Calculated Debye temperature and maximum zone-centre phonon frequency without LO shift of crystals of space group I-4m2

Calculated values of Debye temperature and maximum zone-centre phonon frequency without LO shift for 10 crystals of space group I-4m2 follow. Method: PBEsol. Program: VASP 6.6.1.

<table>
<tr><th>crystal</th><th>elastic Debye temperature (K)</th><th>max. phonon at Γ, no LO shift (cm⁻¹)</th></tr>
<tr><td>Mg3Hg2Te5</td><td>156.81</td><td>274.2</td></tr>
<tr><td>In5SbAs4</td><td>224.83</td><td>217.3</td></tr>
<tr><td>GaIn2SbAs2</td><td>235.06</td><td>229.3</td></tr>
<tr><td>Zn3Te2Se</td><td>236.75</td><td>207.0</td></tr>
<tr><td>ZrHfO4</td><td>359.38</td><td>637.6</td></tr>
<tr><td>AlB2Sb3</td><td>368.16</td><td>562.0</td></tr>
<tr><td>HfPtRuSi2</td><td>384.19</td><td>578.3</td></tr>
<tr><td>MgZn4O5</td><td>414.06</td><td>603.5</td></tr>
<tr><td>ZrHfGe2O8</td><td>543.18</td><td>888.4</td></tr>
<tr><td>AlGa2N3</td><td>682.30</td><td>733.0</td></tr>
</table>

The maximum zone-centre phonon frequency without LO shift is highest for ZrHfGe2O8 and lowest for Zn3Te2Se, at 888.4 cm⁻¹ and 207.0 cm⁻¹. As a rule, the Debye temperature is higher where the maximum zone-centre phonon frequency without LO shift is higher. Mg3Hg2Te5 is an exception: its maximum zone-centre phonon frequency without LO shift is higher than that of Zn3Te2Se (274.2 cm⁻¹ against 207.0 cm⁻¹), yet its Debye temperature is lower (156.81 K against 236.75 K). Crystals that contain oxygen (3 in the table) average 709.8 cm⁻¹ in maximum zone-centre phonon frequency without LO shift, the remaining ones 400.2 cm⁻¹.